Listed are 15 crystals of four elements and their elastic constant C13 and density. The calculations used PET-OMAD-S+D3(BJ) and were carried out in UPET 0.3.1. The mean atomic mass is not a calculated result. It follows from the chemical formula.

<table>
<tr><th>crystal</th><th>C13 (GPa)</th><th>density (g/cm³)</th><th>mean atomic mass (u)</th></tr>
<tr><td>GaBiTeO6 (P312)</td><td>98</td><td>7.190</td><td>55.81</td></tr>
<tr><td>YScGa2N4 (R-3m)</td><td>104</td><td>6.350</td><td>41.17</td></tr>
<tr><td>GaAg2BSe4 (I-4)</td><td>64</td><td>6.138</td><td>76.52</td></tr>
<tr><td>Y2ScGaN4 (R3m)</td><td>100</td><td>6.054</td><td>43.56</td></tr>
<tr><td>GaInB2N4 (P-42m)</td><td>166</td><td>6.026</td><td>32.77</td></tr>
<tr><td>InCd2AgSe4 (I-42m)</td><td>52</td><td>5.910</td><td>95.42</td></tr>
<tr><td>AlGaInN3 (P3m1)</td><td>95</td><td>5.765</td><td>42.26</td></tr>
<tr><td>InAs3Se3S3 (R3m)</td><td>32</td><td>5.459</td><td>67.27</td></tr>
<tr><td>Mg4SiSn3N8 (P3m1)</td><td>85</td><td>4.793</td><td>37.09</td></tr>
<tr><td>Mg2SiSnN4 (I-4)</td><td>139</td><td>4.353</td><td>31.43</td></tr>
<tr><td>MgZn2SeS2 (P3m1)</td><td>44</td><td>3.982</td><td>49.69</td></tr>
<tr><td>Al5SbAs2P2 (I-4m2)</td><td>59</td><td>3.482</td><td>46.85</td></tr>
<tr><td>Mg4AsBr3Cl2 (P-62m)</td><td>12</td><td>3.180</td><td>48.28</td></tr>
<tr><td>RbMg2AsSe (I-4m2)</td><td>15</td><td>3.120</td><td>57.59</td></tr>
<tr><td>KMgScN2 (P-4m2)</td><td>15</td><td>2.505</td><td>27.27</td></tr>
</table>

Among these crystals, GaInB2N4 has the highest elastic constant C13 (166 GPa) and Mg4AsBr3Cl2 the lowest elastic constant C13 (12 GPa). Where the density is higher, the elastic constant C13 is mostly higher too. Compare GaAg2BSe4 with Mg2SiSnN4. With 6.138 g/cm³ against 4.353 g/cm³, GaAg2BSe4 has the higher density. Its elastic constant C13, however, is lower, at 64 GPa against 139 GPa.